Films with (11-20) faces: electron affinity, ionisation energy and band gap

For this part of the report, 11 films with (11-20) faces were calculated with LDA in GPAW, and their electron affinity, ionisation energy and band gap are given in the table. For the geometry, structures that had previously been relaxed with PBEsol were used.

| crystal | crystal structure | film | electron affinity (eV) | ionisation energy (eV) | band gap (eV) |
|---|---|---|---|---|---|
| MgZnSe2(11-20) | P3m1 | 4.1 Å | 3.490 | 6.48 | 3.0 |
| ZnS(11-20) | wurtzite | 5.7 Å | 3.763 | 6.43 | 2.7 |
| Mg2BrCl3(11-20) | P-6m2 | 10.8 Å | 4.154 | 6.70 | 2.5 |
| NaInSe2(11-20) | R-3m | 7.9 Å | 3.947 | 5.64 | 1.7 |
| ZnCdTe2(11-20) | R3m | 6.6 Å | 3.837 | 5.44 | 1.6 |
| CdHgTeS(11-20) | P3m1 | 8.7 Å | 4.637 | 5.67 | 1.0 |
| GaAlAs2(11-20) | – | 8 Å, As at the surface | 4.383 | 5.39 | 1.0 |
| Si3Ge(11-20) | R3m | 9.7 Å, H-capped | 3.782 | 4.71 | 0.9 |
| GeSn(11-20) | P3m1 | 6.5 Å, H-capped | 3.846 | 4.64 | 0.8 |
| K2PtC2(11-20) | – | 10 Å, K at the surface | 2.029 | 2.62 | 0.6 |
| Si3SnC4(11-20) | P3m1 | 8.0 Å | 4.860 | 5.08 | 0.2 |

When the crystals were compared, those with a higher ionisation energy mostly also had a larger band gap. Si3SnC4(11-20) and GeSn(11-20) went against this. With 5.08 eV, Si3SnC4(11-20) had a higher ionisation energy than GeSn(11-20), which had 4.64 eV. Even so, the band gap of Si3SnC4(11-20), 0.2 eV, was smaller than that of GeSn(11-20), 0.8 eV.